## Band gap and effective electron mass across crystals that contain zinc

Here are 6 crystals that contain zinc with their band gap and effective electron mass. The values come from PBE+U calculations run in Quantum ESPRESSO 7.5. All structures come from an earlier relaxation with PBE. The mean atomic mass is simply taken from each formula and isn't part of the calculated results.

| crystal | mean atomic mass (u) | band gap (eV) | electron mass (mₑ) |
|---|---|---|---|
| ZnBe2CdTeSe3 (Pmm2) | 70 | 0.96 | 0.2 |
| MgZnW2O8 (P2) | 49 | 3.12 | 1.7 |
| MgZnIn4O8 (F-43m) | 48 | 1.51 | 0.2 |
| MgZnGa4O8 (F-43m) | 35 | 2.74 | 0.3 |
| Zn2SiO4 (I4/mmm) | 32 | 1.46 | 0.3 |
| MgSc4ZnO8 (F-43m) | 28 | 3.60 | 0.6 |

As a rule, though with exceptions, the effective electron mass is larger where the band gap is larger. MgZnIn4O8 and Zn2SiO4 go against this. MgZnIn4O8 has the larger band gap of the two (1.51 eV against 1.46 eV), yet its effective electron mass is smaller: 0.2 mₑ against 0.3 mₑ. The largest band gap belongs to MgSc4ZnO8 (3.60 eV), the smallest to ZnBe2CdTeSe3 (0.96 eV).